## Work function and surface energy across films that contain vanadium

This brief covers 9 films that contain vanadium. The work function and surface energy in the table come from my PBEsol calculations in Quantum ESPRESSO.

| crystal | crystal structure | film | work function (eV) | surface energy (J/m²) |
|---|---|---|---|---|
| V3Co2RuSi3(100) | Imm2 | 5.8 Å | 4.51 | 2.149 |
| TaVC(11-20) | P3m1 | 7.5 Å | 3.62 | 3.665 |
| V2SiC(11-20) | R-3m | 8.6 Å | 4.11 | 2.637 |
| ZrVNi4(100) | C2/m | 11.7 Å | 4.83 | 2.394 |
| VInC2(10-10) | P6_3mc | 11.8 Å | 4.91 | 1.674 |
| VC(001) | rock salt | 6.2 Å | 4.13 | 1.543 |
| V2AlC(10-10) | P6_3/mmc | 10.0 Å | 3.91 | 3.396 |
| ScVB2(010) | P2_1/m | 4.6 Å | 3.70 | 2.875 |
| TiVC2(110) | P4/mmm | 16.8 Å | 4.17 | 1.545 |

Of all entries, VInC2(10-10) shows the largest work function, 4.91 eV. At the other end is TaVC(11-20), with 3.62 eV. Crystals with a larger work function mostly have a lower surface energy, though not in every case. I note an exception in ZrVNi4(100) and VC(001). The work function is 4.83 eV for ZrVNi4(100) and 4.13 eV for VC(001), and the surface energy is 2.394 J/m² and 1.543 J/m², so the surface energy of ZrVNi4(100) is higher. For V2SiC(11-20) and VC(001), a near match in work function (4.11 eV, 4.13 eV) comes with a clear gap in surface energy (2.637 J/m², 1.543 J/m²).